**Comparing point defects in crystals that contain silicon by change in volume per atom and density of states near the Fermi level**

Below are 14 point defects in crystals that contain silicon with their change in volume per atom and density of states near the Fermi level, as calculated in the unnamed plane-wave code with r2SCAN.

| crystal | crystal structure | defect | change in volume (%) | DOS within 0.4 eV of the Fermi level (states/eV per atom) |
|---|---|---|---|---|
| Si2GeSnC2 | P3m1 | 11.1% Ga | -0.06 | 0.10 |
| NbSi6C7 | R3m | 4.17% P | -0.29 | 0.15 |
| Si6GeC5 | Pmm2 | 16.7% Ga | 2.33 | 0.20 |
| Co2NiSi6 | P-3m1 | 4.17% As | 0.84 | 0.22 |
| SiSn | Cm | 25% Ga | -6.25 | 0.23 |
| NiPdSi2 | Pmn2_1 | Fe-doped, cell of 32 atoms | -1.73 | 0.27 |
| Pt2SiGe | Pm | 25% Sb | 3.71 | 0.28 |
| BaSi2 | CdI2 type | 25% Sc | -6.96 | 0.29 |
| NbSi2 | P6_422 | 16.7% Cr | -3.03 | 0.34 |
| TiCo2NiSi5 | Imm2 | Zr-doped, cell of 36 atoms | 1.55 | 0.36 |
| NiSi | P2_13 | 25% Al | 11.43 | 0.37 |
| FeSi | CsCl type | Ge-doped, cell of 32 atoms | 0.96 | 0.44 |
| Hf3Co2Si3 | Cmcm | 8.33% Ti | -0.73 | 0.67 |
| Nb3Si | Pm-3n | Al-doped, cell of 32 atoms | 0.65 | 1.04 |

The change in volume per atom and the density of states near the Fermi level show no obvious trend against each other in this set. If we split the table, the 4 crystals that contain nickel average 3.02 % in change in volume per atom, and the remaining ones -0.97 %. The largest change in volume per atom in the table belongs to NiSi with 25% Al (11.43 %), the smallest change in volume per atom to BaSi2 with 25% Sc (-6.96 %).